### Computed birefringence, electronic permittivity and c-axis thermal expansion coefficient at 300 K of crystals of space group P4/nmm

The birefringence, electronic permittivity and c-axis thermal expansion coefficient at 300 K of 6 crystals of space group P4/nmm were calculated with PBEsol in Quantum ESPRESSO and are listed below.

| crystal | birefringence, extraordinary less ordinary index | electronic relative permittivity | c-axis thermal expansion coefficient at 300 K (×10⁻⁶/K) |
|---|---|---|---|
| PbClF | -0.1362 | 4.79 | 25 |
| CsLiSe | -0.0741 | 4.60 | 27 |
| NaLiSe | -0.0335 | 4.57 | 19 |
| RbLiSe | -0.0607 | 4.22 | 27 |
| BaClF | -0.0123 | 3.06 | 14 |
| SrClF | -0.0191 | 2.99 | 14 |

Birefringence and c-axis thermal expansion coefficient at 300 K mostly run opposite: a higher birefringence usually means a smaller c-axis thermal expansion coefficient at 300 K. An exception: the birefringence of RbLiSe is higher than that of PbClF (-0.0607 against -0.1362), but its c-axis thermal expansion coefficient at 300 K is larger (27 ×10⁻⁶/K against 25 ×10⁻⁶/K). Average c-axis thermal expansion coefficient at 300 K of the 3 crystals that contain selenium: 24 ×10⁻⁶/K. Of the others: 18 ×10⁻⁶/K.